Crystals of 5 elements: effective electron mass, effective hole mass, band gap and formation energy

Here are 9 crystals of 5 elements. The columns show effective electron mass, effective hole mass, band gap and formation energy. These are calculated values. The method is PBEsol, and the program is VASP 6.6.1.

```
crystal	structure	electron mass (mₑ)	hole mass (mₑ)	band gap (eV)	formation energy (eV/atom)
Al2Ga4SbAs4P	C2	0.06	0.125	0.57	-0.3169
Al4Ga2Sb3As2P	Pm	0.08	0.154	0.30	-0.2152
AlGa3In2As3P3	Cm	0.07	0.157	0.69	-0.3032
ZnBe3Cd2Te3Se3	P31m	0.14	0.312	1.29	-0.4786
BaLiAgGeSe4	I-4	0.40	0.561	0.60	-0.9274
BiSbAsPO8	Pm	0.89	0.901	3.14	-1.6692
Li2GeSnN2O2	Pc	0.34	1.004	2.23	-1.1401
YSc2Ga4InN8	I-4m2	0.23	1.473	1.46	-0.8337
Zn2Cd2Ge3SnO12	R3	0.20	3.106	1.63	-1.5788
```

There is a trend here. Where the effective hole mass is larger, the band gap is mostly larger as well. Not every pair fits. YSc2Ga4InN8 has the larger effective hole mass, 1.473 mₑ compared with 0.901 mₑ for BiSbAsPO8. Its band gap, 1.46 eV, is smaller than the 3.14 eV of BiSbAsPO8. Zn2Cd2Ge3SnO12 has the largest effective hole mass in the table, at 3.106 mₑ. Al2Ga4SbAs4P has the smallest, at 0.125 mₑ. The mean effective hole mass is 1.670 mₑ for the 3 crystals that contain oxygen. It is 0.464 mₑ for the remaining ones.